Table of formation energy, effective electron mass and effective hole mass for crystals that contain indium

For 11 crystals that contain indium, the table gives the formation energy, effective electron mass and effective hole mass as calculated with PBEsol in VASP. The mean atomic mass does not come from the calculations. It follows from the formula.

| crystal | formation energy (eV/atom) | electron mass (mₑ) | hole mass (mₑ) | mean atomic mass (u) |
|---|---|---|---|---|
| In2Se3 (P6_1) | -0.4907 | 0.112 | 0.7 | 93 |
| AlGa3In2As5P (Cm) | -0.2778 | 0.039 | 0.1 | 73 |
| NaLiIn2Se4 (C222_1) | -0.7643 | 0.227 | 0.6 | 72 |
| Al2InAs3 (C222) | -0.3467 | 0.081 | 0.2 | 66 |
| Al4In3As4P3 (R3m) | -0.3283 | 0.084 | 0.2 | 60 |
| Y4InN5 (R-3m) | -1.4873 | 0.305 | 0.4 | 54 |
| AlInS2 (C2/c) | -0.7985 | 0.187 | 0.5 | 51 |
| ScAlIn2N4 (R-3m) | -0.6943 | 0.485 | 0.6 | 45 |
| AlGa4InN6 (P3m1) | -0.6247 | 0.168 | 0.6 | 42 |
| Sc2AlInN4 (Pmmm) | -1.2411 | 0.263 | 0.4 | 36 |
| Li3AlGaInO6 (Cm) | -2.2042 | 0.443 | 1.2 | 27 |

The formation energy and the effective electron mass mostly move in opposite directions in this table. The tendency fails for ScAlIn2N4 against Sc2AlInN4: the formation energy of ScAlIn2N4 is higher (-0.6943 eV/atom versus -1.2411 eV/atom), and still its effective electron mass is larger (0.485 mₑ versus 0.263 mₑ). Of all entries, AlGa3In2As5P shows the highest formation energy (-0.2778 eV/atom), while Li3AlGaInO6 shows the lowest formation energy (-2.2042 eV/atom).